## Table of work function and density of states near the Fermi level for films that contain vanadium

This table contains 8 films that contain vanadium together with their work function and density of states near the Fermi level. None of the values were taken from elsewhere, since I calculated all of them with PBE in Quantum ESPRESSO. All structures were taken from an earlier relaxation with PBEsol.

```
crystal       crystal structure                    film  work function (eV)  DOS within 0.2 eV of the Fermi level (states/eV per atom)
VNi2(001)                  Immm                   7.5 Å                4.92                                                       1.41
VNi3(100)                I4/mmm                   8.7 Å                4.72                                                       1.11
TaVRu2(110)              P4/mmm                   8.3 Å                4.71                                                       1.09
VSi2(0001)               P6_222                   8.4 Å                4.11                                                       0.96
VN(11-20)              wurtzite                   4.5 Å                3.75                                                       0.68
VNi2Si3(111)                  –  12 Å, V at the surface                3.88                                                       0.59
Ta2VC3(110)              I4/mmm                   6.5 Å                3.61                                                       0.52
TaVC2(10-10)               R-3m                   5.3 Å                4.26                                                       0.49
```

There is a rough trend in the table. The crystals with a higher density of states near the Fermi level usually also have a larger work function. I noticed at least one case that does not fit. With 0.68 states/eV per atom, the density of states near the Fermi level of VN(11-20) is higher than the 0.49 states/eV per atom of TaVC2(10-10), but the work function of VN(11-20) is smaller, at 3.75 eV against 4.26 eV.

The density of states near the Fermi level ranges from 0.49 states/eV per atom for TaVC2(10-10) to 1.41 states/eV per atom for VNi2(001). Averaged over the 3 crystals that contain nickel, the density of states near the Fermi level is 1.04 states/eV per atom. For the remaining crystals the average is 0.75 states/eV per atom.